Included here are 16 point defects in crystals that contain selenium, each with its density of states near the Fermi level and distance to the site's neighbours. The calculations were carried out in VASP 6.6.1 at the PBE+D3(BJ) level.

| crystal | crystal structure | defect | DOS within 0.4 eV of the Fermi level (states/eV per atom) | mean distance to neighbours (Å) |
|---|---|---|---|---|
| Sn2TeSeS2 | P3m1 | Sb-doped, +1% biaxial strain in the (0001) plane, cell of 24 atoms | 0.30 | 3.024 |
| Pt5Te2Se3S5 | Cm | 20% Bi | 0.28 | 2.934 |
| Pt3Te2Se4 | P3m1 | Hf-doped, cell of 36 atoms | 0.31 | 2.765 |
| PtSeS | P3m1 | 20% Bi | 0.27 | 2.758 |
| Pt4Te3Se5 | P3m1 | 20% Bi | 0.35 | 2.743 |
| PtSe2 | CdI2 type | In-doped, +2.4% biaxial strain in the (0001) plane, cell of 27 atoms | 0.32 | 2.710 |
| PdTeSe | P3m1 | Br-doped, cell of 36 atoms | 0.48 | 2.706 |
| TaSnSe4 | P-3m1 | Nb-doped, cell of 24 atoms | 0.32 | 2.644 |
| TiPtSe4 | P-3m1 | 6.25% As | 0.27 | 2.569 |
| TaWSe2S2 | P3m1 | 12.5% As, −2.4% biaxial strain in the (0001) plane | 0.50 | 2.539 |
| NbMoSe4 | P-6m2 | 25% Cl | 0.03 | 2.519 |
| HfTeSe | P3m1 | P-doped, cell of 27 atoms | 0.21 | 2.514 |
| TaSe2 | CdI2 type | 12.5% P, −2.25% biaxial strain in the (0001) plane | 0.44 | 2.459 |
| NbSeS | R3m | 14.3% P | 0.50 | 2.438 |
| NbWSeS3 | Pmm2 | 8.33% P | 0.46 | 2.438 |
| ZrTeSe | P-3m1 | N-doped, cell of 24 atoms | 0.27 | 2.071 |

TaWSe2S2 with 12.5% As and P-doped HfTeSe have nearly the same distance to the site's neighbours (2.539 Å and 2.514 Å) but clearly different values of density of states near the Fermi level (0.50 states/eV per atom and 0.21 states/eV per atom). The distance to the site's neighbours of a crystal here gives little indication of its density of states near the Fermi level. Of the crystals in the table, 3 contain tantalum. Their mean density of states near the Fermi level is 0.42 states/eV per atom, whereas the others average 0.31 states/eV per atom.